### Calculated distance to the site's neighbours, maximum atomic spin moment and change in volume per atom of point defects in crystals that contain germanium

For 11 point defects in crystals that contain germanium, the distance to the site's neighbours, maximum atomic spin moment and change in volume per atom listed here were obtained from calculations with r2SCAN, carried out in the unnamed code.

```
crystal   crystal structure                      defect  mean distance to neighbours (Å)  max. spin moment of an atom (μB)  change in volume (%)
GeS2                   Fdd2  Br-doped, cell of 36 atoms                             2.76                             0.221                  -4.3
CaTiGeO5               C2/c  Bi-doped, cell of 32 atoms                             2.09                             0.282                   2.4
Ge2Se3S                  C2                    4.17% As                             2.44                             0.345                  -0.4
MgGeN2                 R-3m   C-doped, cell of 28 atoms                             2.15                             0.349                   1.3
GeO2                 rutile  Nb-doped, cell of 24 atoms                             2.01                             0.531                   3.8
NiGe                   Pnma                      25% Fe                             2.56                             1.628                   0.3
Ge3N4                P6_3/m                    8.33% Ni                             1.86                             1.853                   0.7
Fe6Ge2B               P-62m  Si-doped, cell of 27 atoms                             2.42                             2.540                  -1.0
MnGaGe               P4/nmm  Si-doped, cell of 24 atoms                             2.68                             3.339                  -1.9
Ge                 P4_32_12  Mn-doped, cell of 48 atoms                             2.52                             3.831                   0.1
GeTe                    R3m                    6.25% Cr                             2.94                             3.978                  -1.8
```

The change in volume per atom generally decreases as the distance to the site's neighbours increases. Where the distance to the site's neighbours is larger, the change in volume per atom is for the most part smaller. An exception is found in NiGe with 25% Fe and Si-doped Fe6Ge2B. The distance to the site's neighbours of NiGe with 25% Fe is larger (2.56 Å against 2.42 Å), but its change in volume per atom, at 0.3 %, is larger than that of Si-doped Fe6Ge2B, at -1.0 %. The values of change in volume per atom lie between -4.3 %, found for Br-doped GeS2, and 3.8 %, found for Nb-doped GeO2.